# Numerical results for crystals of four elements: band gap on the k-point mesh and formation energy

Listed below are 15 crystals of four elements with their band gap on the k-point mesh and formation energy, calculated in VASP at the PBE+U level. Zero stands for any gap under 0.1 eV.

| crystal | gap on the k-point mesh (eV) | formation energy (eV/atom) |
|---|---|---|
| NaCr2IO6 (I4/mmm) | 0.61 | -0.97 |
| Mn4CoNi3O12 (C2/m) | 0.50 | -1.45 |
| NaCr3AgO7 (Fmmm) | 0.00 | -1.77 |
| V3Mn2Tl3O14 (P31m) | 1.25 | -1.78 |
| MnTlO2F2 (C2/c) | 1.55 | -1.95 |
| FeAg2Si2O6 (Fdd2) | 1.28 | -2.10 |
| Li5Ti2Ni5O12 (C2) | 0.57 | -2.14 |
| Ca3NiRu2O9 (Cmcm) | 0.43 | -2.17 |
| Rb2V4CrO13 (C2) | 1.02 | -2.30 |
| SrNiBO4 (Ccc2) | 1.80 | -2.34 |
| NaTi2FeO6 (P4mm) | 1.82 | -2.68 |
| Cs3MnNi2F9 (P6_3/mmc) | 4.78 | -2.76 |
| DyV3B4O12 (R32) | 2.09 | -2.91 |
| RbBe3FeF9 (P1) | 4.32 | -3.33 |
| CsHfNiF7 (Cmcm) | 4.99 | -3.42 |

NaCr2IO6 shows the highest formation energy in the table, -0.97 eV/atom. The lowest formation energy, -3.42 eV/atom, belongs to CsHfNiF7. Across the table, the band gap on the k-point mesh mostly decreases as the formation energy increases.

Compared with Ca3NiRu2O9, V3Mn2Tl3O14 has a higher formation energy (-1.78 eV/atom against -2.17 eV/atom) but a band gap on the k-point mesh that is larger (1.25 eV against 0.43 eV). This pair runs against the tendency. The mean formation energy is -2.05 eV/atom among the 12 crystals that contain oxygen and -3.17 eV/atom among the others.